### Table of substitution energy, distance to the site's neighbours and maximum gap near the Fermi level, point defects in crystals that contain aluminium

For 7 point defects in crystals that contain aluminium, the substitution energy, distance to the site's neighbours and maximum gap near the Fermi level were calculated with PBE+D3(BJ) in CP2K. The values are given below.

| crystal | crystal structure | defect | substitution energy (eV) | mean distance to neighbours (Å) | max. gap near the Fermi level (eV) |
|---|---|---|---|---|---|
| CaAlF5 | C2/c | Pb-doped, cell of 28 atoms | 7.07 | 2.249 | 4.40 |
| Al4AsP3 | R3m | Ge-doped, cell of 32 atoms | 1.80 | 2.444 | 0.65 |
| GaAlAs2 | P-4m2 | Sn-doped, +2% biaxial strain in the (001) plane, cell of 32 atoms | 1.52 | 2.670 | 0.53 |
| AlGaInP3 | P3m1 | Cd-doped, cell of 36 atoms | 1.45 | 2.555 | 1.06 |
| Al2SbAs | P-4m2 | Ge-doped, cell of 32 atoms | 1.28 | 2.641 | 0.38 |
| Al2GaSb3 | P3m1 | Sn-doped, cell of 24 atoms | 0.76 | 2.650 | 0.55 |
| AlCuTe2 | I-42d | Zn-doped, cell of 32 atoms | 0.32 | 2.635 | 1.12 |

The largest maximum gap near the Fermi level in the table is found for Pb-doped CaAlF5 (4.40 eV), the smallest for Ge-doped Al2SbAs (0.38 eV). As a rule, the maximum gap near the Fermi level falls as the distance to the site's neighbours rises in this table.

Against the tendency, the maximum gap near the Fermi level of Zn-doped AlCuTe2 is larger than that of Ge-doped Al4AsP3 (1.12 eV against 0.65 eV), although Zn-doped AlCuTe2 has the larger distance to the site's neighbours (2.635 Å against 2.444 Å). Split by whether they contain arsenic, the crystals give mean maximum gaps near the Fermi level of 0.52 eV (3 crystals) and 1.78 eV (the rest). Only neutral defects were considered, and atoms were taken as exchanged with the pure elements.